For 6 crystals of the Cu3Au type, the table reports maximum zone-centre phonon frequency without LO shift and longitudinal speed of sound as obtained from calculations with r2SCAN. These calculations were carried out in GPAW 26.7.0.

| crystal | max. phonon at Γ, no LO shift (cm⁻¹) | longitudinal speed of sound (km/s) |
|---|---|---|
| TaIr3 | 172 | 5.47 |
| ZrZn3 | 223 | 4.86 |
| LiGa3 | 319 | 4.05 |
| CuAu3 | 158 | 3.44 |
| CaPb3 | 151 | 2.64 |
| NaPb3 | 139 | 2.43 |

The maximum zone-centre phonon frequency without LO shift ranges from 139 cm⁻¹ for NaPb3 to 319 cm⁻¹ for LiGa3. Crystals with a higher longitudinal speed of sound tend to have a higher maximum zone-centre phonon frequency without LO shift. A counterexample is found in TaIr3 and LiGa3. With 5.47 km/s against 4.05 km/s, TaIr3 has the higher longitudinal speed of sound. With 172 cm⁻¹ against 319 cm⁻¹, its maximum zone-centre phonon frequency without LO shift is still lower than that of LiGa3.